# Gap between filled and empty levels and maximum atomic spin moment of point defects in crystals that contain nitrogen

The following table gives calculated values for the gap between filled and empty levels and maximum atomic spin moment of 11 point defects in crystals that contain nitrogen. All values come from TPSS calculations performed in VASP. The crystal structures used in these calculations had previously been relaxed with PBE.

<table>
<tr><th>crystal</th><th>crystal structure</th><th>defect</th><th>gap between filled and empty levels (eV)</th><th>max. spin moment of an atom (μB)</th></tr>
<tr><td>SiGeSnN4</td><td>Cm</td><td>Ge vacancy (6-fold site), cell of 27 atoms</td><td>0.00</td><td>0.337</td></tr>
<tr><td>Si3N4</td><td>I-43d</td><td>Si vacancy, cell of 27 atoms</td><td>0.12</td><td>0.468</td></tr>
<tr><td>SiGe5N8</td><td>I-4</td><td>Ge vacancy (site 1 of 2), cell of 27 atoms</td><td>0.18</td><td>0.515</td></tr>
<tr><td>Si2GeN4</td><td>Cc</td><td>Ge vacancy, cell of 27 atoms</td><td>0.04</td><td>0.508</td></tr>
<tr><td>Sr2NCl</td><td>R-3m</td><td>C-doped, cell of 28 atoms</td><td>0.00</td><td>0.357</td></tr>
<tr><td>Si5GeN8</td><td>R-3m</td><td>N vacancy (next to 4 Si), cell of 27 atoms</td><td>0.00</td><td>0.181</td></tr>
<tr><td>ZnAl6SnN8</td><td>Pm</td><td>N vacancy (site 4 of 6), cell of 31 atoms</td><td>0.14</td><td>0.097</td></tr>
<tr><td>Al5GaN6</td><td>Cm</td><td>N vacancy (site 6 of 6), cell of 35 atoms</td><td>0.18</td><td>0.180</td></tr>
<tr><td>Sr2LiCoN2</td><td>P4_2/mnm</td><td>Li-on-Co antisite, cell of 24 atoms</td><td>0.46</td><td>1.551</td></tr>
<tr><td>MgSiN2</td><td>Pna2_1</td><td>12.5% O</td><td>0.24</td><td>0.231</td></tr>
<tr><td>Si3Ge3N8</td><td>R3</td><td>Ge vacancy, cell of 27 atoms</td><td>0.00</td><td>0.530</td></tr>
</table>

Among the crystals in the table, the Li-on-Co antisite in Sr2LiCoN2 has the largest maximum atomic spin moment, at 1.551 μB, while the N vacancy in ZnAl6SnN8 has the smallest, at 0.097 μB. Within this set, the maximum atomic spin moment does not follow the gap between filled and empty levels in any recognizable way.